Calculations with PBE+D3 in SIESTA gave the effective hole mass and effective electron mass of 9 crystals that contain magnesium, which are listed in the table. The crystal structures had been relaxed with PBE before these calculations. The mean atomic mass was worked out from the formula and was not part of the computed results.

\begin{tabular}{lrrr}
\hline
crystal & mean atomic mass (u) & hole mass (mₑ) & electron mass (mₑ) \\
\hline
Mg3B2S6 (Pnnm) & 26.1 & 1.2 & 0.70 \\
Mg4CdO5 (Immm) & 29.0 & 1.9 & 0.30 \\
MgZnO2 (P3m1) & 30.4 & 1.0 & 0.26 \\
Mg2SiSnN4 (I-4) & 31.4 & 1.1 & 0.25 \\
MgZn5O6 (Cm) & 37.3 & 0.6 & 0.20 \\
Mg3Zn3Cd2O8 (P3m1) & 38.9 & 0.8 & 0.19 \\
MgZn2CdO4 (R3m) & 41.4 & 0.7 & 0.17 \\
Mg3B2Se6 (Pnnm) & 51.7 & 1.0 & 0.63 \\
MgZn2CdTe4 (Pm) & 97.2 & 0.2 & 0.10 \\
\hline
\end{tabular}

A larger effective hole mass tended to go with a larger effective electron mass in this table. An example that did not follow was Mg2SiSnN4 against Mg3B2Se6. The effective hole mass was 1.1 mₑ for Mg2SiSnN4 and 1.0 mₑ for Mg3B2Se6, yet the effective electron mass of Mg2SiSnN4 (0.25 mₑ) was smaller than that of Mg3B2Se6 (0.63 mₑ). The 5 crystals that contain zinc had a mean effective hole mass of 0.7 mₑ, the others one of 1.3 mₑ.